The band gaps of crystals that contain chlorine

For this report I calculated the band gaps of 11 crystals that contain chlorine, using r2SCAN in the unnamed code, and the results are gathered in the table below. The column for mean atomic mass follows from the formula alone and did not need any calculation.

| crystal | structure | mean atomic mass (u) | band gap (eV) |
|---|---|---|---|
| NaCl | NiAs type | 29.2 | 5.9 |
| LaCl3 | P6_3/m | 61.3 | 4.3 |
| CsPbCl3 | Amm2 | 89.3 | 2.7 |
| AgCl | P6_3/mmc | 71.7 | 1.8 |
| AgWCl3 | cubic perovskite | 79.6 | 0.0 |
| BeCl2 | Ibam | 26.6 | 7.2 |
| SrCdCl4 | P-3m1 | 57.0 | 4.0 |
| AgCl | zinc blende | 71.7 | 1.6 |
| NaCl | rock salt | 29.2 | 6.0 |
| CaCl2 | Pnnm | 37.0 | 6.0 |
| CrCl3 | R-3 | 39.6 | 2.5 |

The band gap ranges from 0.0 eV for AgWCl3 up to 7.2 eV for BeCl2. On the whole, crystals with a higher mean atomic mass have a smaller band gap, although the pattern is not perfect. CsPbCl3 goes against this. Its mean atomic mass is higher than that of AgCl (zinc blende) (89.3 u against 71.7 u), yet its band gap is larger (2.7 eV against 1.6 eV). For the 3 crystals that contain silver, the average band gap comes to 1.1 eV, against 4.8 eV for the remaining crystals.